### Crystals that contain calcium and their calculated minimum direct gaps

Listed below are the minimum direct gaps of 13 crystals that contain calcium. The numbers come from calculations with TASK as the method and GPAW as the code. Lattice and atomic positions were taken from an earlier relaxation carried out with PBE. The mean atomic mass is given for reference and is obtained from the formula alone.

```
crystal	structure	minimum direct gap (eV)	mean atomic mass (u)
CaWO4	I4_1/a	4.9	47.99
CaZrTiPbO6	F-43m	3.4	48.24
CaHgPbSe3	P-6	1.0	114.13
Ca2SeS	P-6m2	4.6	47.80
CaIn2As2	P6_3/mmc	0.6	83.91
CaS	zinc blende	5.7	36.07
CaMg2Sb2	P-3m1	3.1	66.44
CaS	P6_3/mmc	4.8	36.07
CaZrHfPbO6	F-43m	4.5	61.30
CaS	rock salt	4.6	36.07
SrCaSn2O6	P4/mmm	3.7	46.11
CaTiO3	cubic perovskite	3.2	27.19
CaTe2	Pa-3	2.5	98.43
```

As a rule, where the minimum direct gap is larger, the mean atomic mass is lower. The tendency does not hold for CaWO4 compared with CaTiO3. With 4.9 eV its minimum direct gap is larger than the 3.2 eV of CaTiO3, while its mean atomic mass of 47.99 u is higher than 27.19 u. Averaged over the 4 crystals that contain sulfur, the minimum direct gap is 4.9 eV, and over the remaining ones it is 3.0 eV.